### The band gap and effective electron mass of crystals that contain yttrium

The table below lists the band gap and effective electron mass of 11 crystals that contain yttrium, which I calculated with r2SCAN in VASP 6.6.1. The geometries used here come from an earlier relaxation with PBEsol, which is a different method. I have included the mean atomic mass, but it was not calculated in the same sense as the other columns. It comes from the formula alone.

```
crystal             mean atomic mass (u)  band gap (eV)  electron mass (mₑ)
YInPb2Se5 (Cmc2_1)                 112.6            1.7               0.259
LaYTa2O8 (P2)                       59.8            4.4               1.732
YGaInN3 (C2/m)                      52.6            1.1               0.141
YScIn2N4 (R-3m)                     52.4            1.5               0.427
Y2ScInN4 (P2/m)                     49.2            1.2               0.317
La2YAlO6 (Amm2)                     49.0            3.3               0.742
YAlInN3 (P3m1)                      45.5            2.1               0.471
YGa2InO6 (R3)                       43.9            3.1               0.300
YScN2 (P-4m2)                       40.5            2.2               0.766
LaYSi2O7 (C2)                       36.0            5.4               0.577
Y3Sc2B3N8 (Pm)                      31.3            1.0               0.424
```

If I compare two crystals from the table, the one with the larger effective electron mass more often than not has the larger band gap. Compare YScIn2N4 and YGa2InO6. The effective electron mass is 0.427 mₑ for YScIn2N4 and 0.300 mₑ for YGa2InO6, the band gap 1.5 eV and 3.1 eV. Here the crystal with the larger effective electron mass has the smaller band gap, contrary to the trend. Y3Sc2B3N8 and YInPb2Se5 break the tendency too. I get a larger effective electron mass for Y3Sc2B3N8 (0.424 mₑ, compared with 0.259 mₑ for YInPb2Se5), but the band gap of Y3Sc2B3N8 is smaller, at 1.0 eV compared with 1.7 eV.